### Point defects in crystals that contain strontium: defect formation energy, gap between filled and empty levels and outward shift of the neighbours

Calculated values (PBEsol, the unnamed code) of the defect formation energy, gap between filled and empty levels and outward shift of the neighbours are listed for 10 point defects in crystals that contain strontium.

| crystal | crystal structure | defect | defect formation energy (eV) | gap between filled and empty levels (eV) | mean outward shift of neighbours (Å) |
|---|---|---|---|---|---|
| SrCaTi2O6 | I-42m | Sr-on-Ca antisite, cell of 40 atoms | −0.09 | 2.21 | 0.064 |
| BaSrBiCl | P4/mmm | Bi vacancy, cell of 31 atoms | 2.38 | 0.00 | −0.006 |
| SrSnS3 | Pnma | Sn vacancy, cell of 39 atoms | 3.52 | 0.41 | 0.199 |
| Ba3SrMo4O16 | P1 | O vacancy (site 16 of 16), cell of 23 atoms | 5.21 | 1.25 | 0.074 |
| Sr2MgB2S6 | C2/m | Sr vacancy, cell of 32 atoms | 5.39 | 1.80 | 0.143 |
| Ba3Sr2Ta2Nb2O15 | P3m1 | O vacancy (site 2 of 5), cell of 23 atoms | 6.30 | 0.06 | 0.046 |
| Sr2LaRuO6 | R-3 | Sr vacancy, cell of 29 atoms | 6.50 | 0.00 | 0.193 |
| SrTiO3 | Amm2 | Sr vacancy, cell of 39 atoms | 8.76 | 0.00 | 0.081 |
| Sr2ZrTiO6 | I4/m | Sr vacancy, cell of 39 atoms | 8.83 | 0.00 | 0.119 |
| SrCaF4 | P4/mmm | Sr vacancy, cell of 47 atoms | 13.81 | 0.00 | 0.121 |

Defect formation energy and gap between filled and empty levels mostly run opposite: a higher defect formation energy usually means a smaller gap between filled and empty levels. An exception: the defect formation energy of the Sr vacancy in Sr2MgB2S6 is higher than that of the Bi vacancy in BaSrBiCl (5.39 eV against 2.38 eV), but its gap between filled and empty levels is larger (1.80 eV against 0.00 eV).